# Point defects in crystals that contain gallium: maximum atomic spin moment and maximum gap near the Fermi level from calculation

For each of 6 point defects in crystals that contain gallium, the following table gives the maximum atomic spin moment and maximum gap near the Fermi level as calculated with PBE in SIESTA. Prior to computing the properties, each structure was relaxed with PBEsol.

| crystal | crystal structure | defect | max. spin moment of an atom (μB) | max. gap near the Fermi level (eV) |
|---|---|---|---|---|
| GaN | wurtzite | Pb-doped, cell of 36 atoms | 0.2 | 1.159 |
| YGaO3 | R32 | Ga vacancy, cell of 39 atoms | 0.2 | 3.326 |
| ScGaIn2O6 | R3 | Ga vacancy, cell of 39 atoms | 0.4 | 2.422 |
| ScGa2InO6 | P-3m1 | Ga vacancy, cell of 29 atoms | 0.5 | 2.084 |
| Ga2HgSe4 | I-4 | Sn-doped, cell of 35 atoms | 0.2 | 0.829 |
| Al2GaInSe6 | P1 | 16.7% Ti | 0.8 | 0.892 |

For these entries, knowing the maximum atomic spin moment does not allow the maximum gap near the Fermi level to be judged in any clear way. A mean maximum gap near the Fermi level of 2.611 eV is found for the 3 entries that contain oxygen, while the remaining entries give 0.960 eV. The smallest maximum gap near the Fermi level is found for Sn-doped Ga2HgSe4 (0.829 eV), the largest maximum gap near the Fermi level for the Ga vacancy in YGaO3 (3.326 eV).